## Crystals that contain bromine: density of states near the Fermi level and Fermi velocity

This table holds calculated values of the density of states near the Fermi level and Fermi velocity for 7 crystals that contain bromine. All calculations used LDA (VWN) and were run in FLEUR. We did not relax the structures with the same method: that step was done with PBE+D3(BJ).

```json
[
  {"crystal": "Zn2BiBr", "DOS within 0.2 eV of the Fermi level (states/eV per atom)": 0.18, "mean Fermi velocity (×10⁵ m/s)": 4.31},
  {"crystal": "NbBiBr", "DOS within 0.2 eV of the Fermi level (states/eV per atom)": 0.65, "mean Fermi velocity (×10⁵ m/s)": 3.85},
  {"crystal": "NbSbBr", "DOS within 0.2 eV of the Fermi level (states/eV per atom)": 0.66, "mean Fermi velocity (×10⁵ m/s)": 3.68},
  {"crystal": "NbAsBr", "DOS within 0.2 eV of the Fermi level (states/eV per atom)": 0.72, "mean Fermi velocity (×10⁵ m/s)": 3.62},
  {"crystal": "Be2BiBr", "DOS within 0.2 eV of the Fermi level (states/eV per atom)": 0.18, "mean Fermi velocity (×10⁵ m/s)": 3.09},
  {"crystal": "NbPBr", "DOS within 0.2 eV of the Fermi level (states/eV per atom)": 0.90, "mean Fermi velocity (×10⁵ m/s)": 2.95},
  {"crystal": "VAsBr", "DOS within 0.2 eV of the Fermi level (states/eV per atom)": 1.06, "mean Fermi velocity (×10⁵ m/s)": 2.22}
]
```

As a rule, the Fermi velocity tends to be lower where the density of states near the Fermi level is higher. Compare NbSbBr and Be2BiBr: NbSbBr has a higher density of states near the Fermi level, 0.66 states/eV per atom against 0.18 states/eV per atom, and still its Fermi velocity of 3.68 ×10⁵ m/s is higher than the 3.09 ×10⁵ m/s of Be2BiBr. For NbPBr 0.90 states/eV per atom, NbAsBr 0.72 states/eV per atom, NbSbBr 0.66 states/eV per atom, NbBiBr 0.65 states/eV per atom, where one element moves down a group, the density of states near the Fermi level falls at every step. For the 3 entries that contain bismuth, the density of states near the Fermi level averages 0.34 states/eV per atom. The remaining entries average 0.83 states/eV per atom.